The following table gathers calculated density, band gap and lattice parameter a for 10 crystals of space group Pmm2 that contain sulfur. The calculations were performed in GPAW 26.7.0 at the PBE level.

```
crystal      density (g/cm³)  band gap (eV)  a (Å)
NaInSO                 3.634          0.175   3.59
ZrWS2                  8.800          0.000   3.30
MgMnSeS                3.247          0.888   4.11
GePb3Te2SeS            7.278          0.561   4.35
ZrCrS2                 5.384          0.000   3.33
MgCdHg2S4              5.384          0.689   4.19
ZrMoS2                 6.482          0.000   3.31
Cd4TeSe2S              5.306          0.349   4.40
Pb4Te2SeS              7.781          0.435   4.45
ZnGeSeS                4.872          0.000   3.91
```

The band gap does not appear to follow the density in any consistent way here.

With PBE, calculated band gaps tend to fall below the measured values.